Each of the 12 crystals that contain germanium in this table has its density of states near the Fermi level and formation energy given, calculated with PBEsol in VASP.

| crystal | DOS within 0.2 eV of the Fermi level (states/eV per atom) | formation energy (eV/atom) |
|---|---|---|
| GeC (NiAs type) | 0.26 | 1.286 |
| Ge2SnPb5C2 (R3m) | 0.46 | 0.833 |
| In2GeTe4 (R-3m) | 0.54 | -0.069 |
| TaIr6SiGe (P-6) | 0.67 | -0.241 |
| Sr2Ag2SiGe (Pmm2) | 0.38 | -0.400 |
| WMoSi3Ge (Cm) | 0.10 | -0.413 |
| NiRuSiGe (P2_1) | 0.22 | -0.485 |
| LaCu2Ge2 (I4/mmm) | 0.28 | -0.598 |
| Hf2V2SiGe (P4mm) | 0.43 | -0.732 |
| Zr2ZnNiGe2 (Immm) | 0.41 | -0.733 |
| ZnGa2GeO6 (P4/mmm) | 0.38 | -0.786 |
| Ti3GeO4 (Imm2) | 0.45 | -2.245 |

No clear link between the formation energy and the density of states near the Fermi level shows up in these rows.